Calculated change in volume per atom, distance to the site's neighbours and density of states near the Fermi level of point defects in crystals that contain titanium

For each of 7 point defects in crystals that contain titanium, the table shows the change in volume per atom, distance to the site's neighbours and density of states near the Fermi level. These figures were computed with PBEsol, using the unnamed code.

```
crystal,crystal structure,defect,change in volume (%),mean distance to neighbours (Å),DOS within 0.4 eV of the Fermi level (states/eV per atom)
Ti,hcp,3.12% Ga,-0.63,2.829,1.245
TiCoMo,Ima2,"Ni-doped, cell of 24 atoms",0.15,2.498,1.062
TiS,NiAs type,6.25% Se,0.96,2.518,0.562
ZrTi5CrN7,I4mm,20% Fe,-1.53,2.076,0.520
TiNbCN,R3m,25% Cl,6.31,2.408,0.420
ZrTi4N5,I4/m,"Mo-doped, cell of 40 atoms",0.24,2.185,0.413
LiTi2O4,Imm2,"Mo-doped, cell of 35 atoms",0.23,2.057,0.217
```

The density of states near the Fermi level mostly follows the distance to the site's neighbours. A larger distance to the site's neighbours usually comes with a higher density of states near the Fermi level. TiS with 6.25% Se and Ni-doped TiCoMo go against this. Although TiS with 6.25% Se has the larger distance to the site's neighbours of the two (2.518 Å and 2.498 Å), its density of states near the Fermi level of 0.562 states/eV per atom is lower than the 1.062 states/eV per atom of Ni-doped TiCoMo. The 3 crystals that contain nitrogen have a mean density of states near the Fermi level of 0.451 states/eV per atom. For the others, the mean is 0.772 states/eV per atom. Ti with 3.12% Ga has the highest density of states near the Fermi level in the table, 1.245 states/eV per atom. The lowest density of states near the Fermi level belongs to Mo-doped LiTi2O4, at 0.217 states/eV per atom.